# Titanium vacancies in crystals that contain oxygen compared by gap between filled and empty levels, outward shift of the neighbours and maximum shift of a host atom

The following table brings together 13 titanium vacancies in crystals that contain oxygen, with gap between filled and empty levels, outward shift of the neighbours and maximum shift of a host atom for each, as calculated with PBE in the unnamed program.

| crystal | crystal structure | defect | gap between filled and empty levels (eV) | mean outward shift of neighbours (Å) | max. shift of a host atom (Å) |
|---|---|---|---|---|---|
| NaSr2LaTi4O12 | P-42m | Ti vacancy, cell of 39 atoms | 0.0 | 0.10 | 0.277 |
| Mg2TiO4 | spinel | Ti vacancy, cell of 27 atoms | 0.0 | 0.31 | 0.323 |
| ZrHfTi2O8 | I-4 | Ti vacancy (site 1 of 2), cell of 23 atoms | 0.2 | 0.19 | 0.290 |
| TiO2 | P4_2/mnm | Ti vacancy, cell of 47 atoms | 0.0 | 0.20 | 0.436 |
| TiSiO4 | P2 | Ti vacancy (site 2 of 2), cell of 35 atoms | 0.1 | −0.12 | 0.441 |
| NaTi2BiO6 | R3 | Ti vacancy (6-fold site), cell of 29 atoms | 0.2 | 0.29 | 0.618 |
| Ba4Ti2PtO10 | Cmce | Ti vacancy, cell of 33 atoms | 0.0 | 0.20 | 0.615 |
| BaTiO3 | Cmm2 | Ti vacancy, +2.4% biaxial strain in the (110) plane, cell of 29 atoms | 0.0 | 0.32 | 0.470 |
| ZrTi3O8 | C222 | Ti vacancy (site 1 of 2), cell of 35 atoms | 0.5 | 0.36 | 1.405 |
| La4Ti5Te3O24 | P1 | Ti vacancy (site 1 of 5), cell of 35 atoms | 0.0 | 0.23 | 0.581 |
| Ti3GeO8 | P2/m | Ti vacancy (site 2 of 2), cell of 47 atoms | 0.0 | 0.16 | 0.203 |
| Ti3O | P-31c | Ti vacancy, cell of 47 atoms | 0.0 | 0.07 | 0.092 |
| BaTi2PbO6 | Imm2 | Ti vacancy, cell of 29 atoms | 0.7 | 0.28 | 0.977 |

At one end of the range stands the Ti vacancy in ZrTi3O8, whose outward shift of the neighbours of 0.36 Å is the largest here. At the other end is the Ti vacancy in TiSiO4, with −0.12 Å. As a rule, crystals with a larger maximum shift of a host atom here also have a larger outward shift of the neighbours, though the pattern is not without exceptions.

The Ti vacancy in Ba4Ti2PtO10 and the Ti vacancy in Mg2TiO4 go against the tendency: the Ti vacancy in Ba4Ti2PtO10 has the larger maximum shift of a host atom of the two (0.615 Å against 0.323 Å), while its outward shift of the neighbours is smaller (0.20 Å against 0.31 Å). With a maximum shift of a host atom of 0.436 Å for the Ti vacancy in TiO2 and 0.441 Å for the Ti vacancy in TiSiO4, the two crystals are nearly matched, but their outward shift of the neighbours is not, at 0.20 Å and −0.12 Å.